Listed below are the band gap and effective hole mass of 6 crystals of space group P3, as calculated in Quantum ESPRESSO with PBE. The mean atomic mass requires no calculation. It is obtained from the formula of each crystal.

| crystal | band gap (eV) | mean atomic mass (u) | hole mass (mₑ) |
|---|---|---|---|
| Si3CO8 | 5.627 | 18.69 | 1.8 |
| Si9SnC2 | 0.631 | 32.96 | 0.3 |
| SiGe2SnO8 | 2.967 | 35.00 | 2.8 |
| Si3Ge | 0.407 | 39.22 | 0.2 |
| LiAgI2O6 | 2.121 | 46.46 | 1.8 |
| Si3Sn | 0.335 | 50.74 | 0.2 |

Crystals with a larger band gap tend to have a larger effective hole mass as well, although the relation is not strict. The tendency does not hold for Si3CO8 and SiGe2SnO8. The band gap is 5.627 eV for Si3CO8 and 2.967 eV for SiGe2SnO8, but the effective hole mass of Si3CO8, 1.8 mₑ, is smaller than the 2.8 mₑ of SiGe2SnO8.